**Results for crystals of space group P3m1 that contain phosphorus: band gaps**

The following table covers 11 crystals of space group P3m1 that contain phosphorus. It shows their calculated band gaps, obtained with rSCAN in VASP. These results rest on structures relaxed with PBEsol, which is another method than the one used here. Keep in mind that the mean atomic mass is fixed by the formula. It is not an outcome of the calculations.

| crystal | band gap (eV) | mean atomic mass (u) |
|---|---|---|
| AlGa2P3 | 1.87 | 43.23 |
| AlGa3P4 | 1.76 | 45.01 |
| Al3AsP2 | 1.66 | 36.30 |
| NaLi5P2 | 1.26 | 14.95 |
| Al3P2N | 0.48 | 26.15 |
| Al3SbP2 | 0.47 | 44.11 |
| AlB3P4 | 0.00 | 22.91 |
| ZnGeAsP | 0.00 | 60.98 |
| Al2PN | 0.00 | 24.74 |
| ZnPbAsP | 0.00 | 94.62 |
| TaNbP2 | 0.00 | 83.95 |

Put the band gap column next to the mean atomic mass column and no pattern appears. In this set there is no clear link between them.